The table below lists the mean nearest-neighbour distance, electron affinity and minimum direct gap of 13 films that contain aluminium, as calculated with PBEsol in the unnamed code.

```
crystal             crystal structure    film  mean nearest-neighbour distance (Å)  electron affinity (eV)  minimum direct gap (eV)
YAl4N5(100)                      C2/m  13.0 Å                                1.969                     5.1                    0.667
Al2GaIn2As5(11-20)                R3m   8.3 Å                                2.491                     4.1                    1.260
GaAlP2(110)                     I-42d   7.7 Å                                2.332                     4.4                    1.625
AlGa4As3P2(100)                 I-4m2   3.9 Å                                2.340                     3.8                    1.605
Al3InAs4(010)                      Cm  10.2 Å                                2.459                     4.0                    1.590
AlInSbP(11-20)                    R3m   8.4 Å                                2.499                     4.1                    1.016
NaAlO2(11-20)                    R-3m   7.2 Å                                1.962                     2.0                    2.860
Al3BiAs2(100)                   I-4m2   4.2 Å                                2.455                     3.6                    1.078
AlGa4As5(11-20)                   R3m   8.0 Å                                2.434                     4.1                    1.362
LiAlO2(001)                  P4_12_12   4.7 Å                                1.732                     2.6                    3.533
GaAlSb2(110)                    I-42d   4.3 Å                                2.610                     3.8                    1.346
AlIn2SbP2(100)                   Imm2   8.4 Å                                2.491                     4.0                    1.057
NbAlO4(010)                      Pbcn  16.9 Å                                1.852                     4.1                    2.739
```

A larger mean nearest-neighbour distance is usually accompanied by a smaller minimum direct gap in this table. Not every crystal fits. Al3InAs4(010) has a larger mean nearest-neighbour distance than YAl4N5(100) (2.459 Å against 1.969 Å), but a larger minimum direct gap (1.590 eV against 0.667 eV). Although the mean nearest-neighbour distance of YAl4N5(100) (1.969 Å) is close to that of NaAlO2(11-20) (1.962 Å), the two differ markedly in minimum direct gap, with 0.667 eV and 2.860 eV.